For 6 crystals of space group P6_3/mmc that contain sulfur, the refractive index, minimum optical phonon frequency and static permittivity were calculated with PBEsol. The calculations were done in the unnamed plane-wave code. The table shows the results. Unlike the other values, the mean atomic mass is not a result of the calculations. It is taken from the formula.

```
crystal	long-wavelength refractive index	min. optical phonon at Γ (cm⁻¹)	mean atomic mass (u)	static relative permittivity
Zr2SN2	3.123	74	48.5	22.37
Hf2SN2	2.994	53	83.4	20.47
ScTlS2	3.064	35	78.4	27.82
AlAuS2	2.849	33	72.0	10.65
AlCuS2	2.670	24	38.7	9.96
AlAgS2	2.705	18	49.7	10.20
```

The minimum optical phonon frequency ranges from 18 cm⁻¹ for AlAgS2 to 74 cm⁻¹ for Zr2SN2. When the refractive index is higher, the minimum optical phonon frequency is usually higher too. The trend does not hold for ScTlS2 and Hf2SN2. ScTlS2 has a refractive index of 3.064, while Hf2SN2 has 2.994. However, ScTlS2 has a minimum optical phonon frequency of 35 cm⁻¹, which is lower than the 53 cm⁻¹ of Hf2SN2. In the series AlCuS2 24 cm⁻¹, AlAgS2 18 cm⁻¹, AlAuS2 33 cm⁻¹, one element is replaced by the next one down its group. The minimum optical phonon frequency rises at some steps and falls at others. The mean minimum optical phonon frequency differs between two groups. It is 25 cm⁻¹ for the 3 crystals that contain aluminium. It is 54 cm⁻¹ for the others.